Calculated maximum gap near the Fermi level and maximum atomic spin moment of point defects in crystals that contain nitrogen

Using VASP 6.6.1 and HSE06, we calculated the maximum gap near the Fermi level and maximum atomic spin moment of 12 point defects in crystals that contain nitrogen, and the table that follows lists them for each crystal. All calculations start from structures that were relaxed with PBE in a previous step.

```
crystal    crystal structure                                                                defect  max. gap near the Fermi level (eV)  max. spin moment of an atom (μB)
ZnGeN2                   R3m                                   Ge-on-Zn antisite, cell of 28 atoms                               0.399                              0.00
BN                         –                                     Se-doped, sheet, cell of 32 atoms                               3.251                              0.09
SiGe5N8                  I-4                                                                10% Bi                               0.677                              0.15
ScAl2GaN4                 Pm                        25% O, +1.6% biaxial strain in the (001) plane                               1.754                              0.15
Si3Ge3N8                  R3                                            Ga-doped, cell of 28 atoms                               3.495                              0.17
Si3N4                  I-43d                                                              8.33% Sb                               1.874                              0.18
AlN                 wurtzite  Pb-doped, −1.5% biaxial strain in the (0001) plane, cell of 36 atoms                               2.420                              0.22
Si2GeN4                I-42d                                           N vacancy, cell of 27 atoms                               1.388                              0.23
ZnSiN2                   R3m                                             C-doped, cell of 28 atoms                               0.871                              0.26
Ge3N4                  Fd-3m                                                               6.25% C                               1.528                              0.30
AlGa2N3                 P3m1                                             C-doped, cell of 24 atoms                               2.417                              0.33
YScAlN3                 P3m1                                          Al vacancy, cell of 23 atoms                               0.703                              0.38
```

If you compare the maximum atomic spin moment with the maximum gap near the Fermi level, you will not find a consistent pattern in this table.